Calculated density and lattice parameter a for crystals of space group P4_2/mnm that contain oxygen

Entries: 12 crystals of space group P4_2/mnm that contain oxygen. Columns: density and lattice parameter a, as calculated with PET-OMat-S in UPET 0.3.1.

```
crystal  density (g/cm³)  a (Å)
BiO2                8.34   5.21
PbO2                8.92   5.10
ZnBi2O6             7.88   4.96
ZrO2                5.21   4.90
SnO2                6.61   4.84
Ta2CoO6             8.09   4.80
MgTa2O6             7.58   4.78
MgSb2O6             5.75   4.73
BeO                 2.83   4.66
GeO2                5.93   4.49
CrO2                4.66   4.48
SiO2                4.13   4.24
```

The lattice parameter a is largest for BiO2 and smallest for SiO2, at 5.21 Å and 4.24 Å. In most cases a larger lattice parameter a comes with a higher density.

The comparison between ZrO2 and MgTa2O6 breaks the pattern. The lattice parameter a is 4.90 Å for ZrO2 and 4.78 Å for MgTa2O6, but the density of ZrO2, 5.21 g/cm³, is lower than the 7.58 g/cm³ found for MgTa2O6. The lattice parameter a grows steadily down the group: SiO2 4.24 Å, GeO2 4.49 Å, SnO2 4.84 Å, PbO2 5.10 Å.